### Table of band gap and lattice parameter a for crystals of space group P-6 that contain sulfur

Below are the band gap and lattice parameter a of 6 crystals of space group P-6 that contain sulfur, all calculated with PBEsol using GPAW.

```
crystal     band gap (eV)  a (Å)
NaY3TeSeS3           1.34  9.533
Y3AgTeSeS3           1.61  9.328
KY3TeSeS3            1.06  9.738
LiY3TeSeS3           1.57  9.308
Na2Sr2CS             0.00  7.212
Y3CuTeSeS3           1.60  9.129
```

The band gap is largest for Y3AgTeSeS3 (1.61 eV) and smallest for Na2Sr2CS (0.00 eV). I see no clear connection between the band gap and the lattice parameter a of these crystals. Along LiY3TeSeS3 1.57 eV, NaY3TeSeS3 1.34 eV, KY3TeSeS3 1.06 eV, where one element moves down its group, the band gap falls step by step.